Listing of refractive index at 193 nm, extinction coefficient at 589 nm and refractive index at 589 nm for crystals that contain cadmium

The table lists refractive index at 193 nm, extinction coefficient at 589 nm and refractive index at 589 nm for 10 crystals that contain cadmium, calculated with r2SCAN (shifted to the HSE06 gap) in VASP 6.6.1.

| crystal | structure | refractive index at 193 nm | extinction coefficient at 589 nm | refractive index at 589 nm |
|---|---|---|---|---|
| Zn3Cd2TeS4 | R3m | 2.6 | 0.04 | 2.553 |
| CdCN2 | R-3m | 2.0 | 0.00 | 2.034 |
| GaCd2AgO4 | I-4 | 1.9 | 0.51 | 2.103 |
| CdSiAs2 | I-42d | 1.7 | 0.17 | 3.876 |
| ZnCdC2N4 | R-3m | 2.2 | 0.00 | 2.095 |
| CdSnP2 | P-4m2 | 1.8 | 0.70 | 3.341 |
| ZnCdC2N4 | P-3m1 | 2.1 | 0.00 | 2.093 |
| CdSiP2 | P-4m2 | 2.3 | 0.20 | 3.140 |
| CdCu2SiSe4 | I-42m | 2.3 | 0.22 | 2.978 |
| CdS | rock salt | 1.6 | 0.00 | 2.876 |

The refractive index at 193 nm is highest for Zn3Cd2TeS4, at 2.6, and lowest for CdS, at 1.6. No clear trend links refractive index at 193 nm to refractive index at 589 nm in this table. The mean refractive index at 193 nm is 2.3 for the 3 crystals that contain zinc and 1.9 for all others.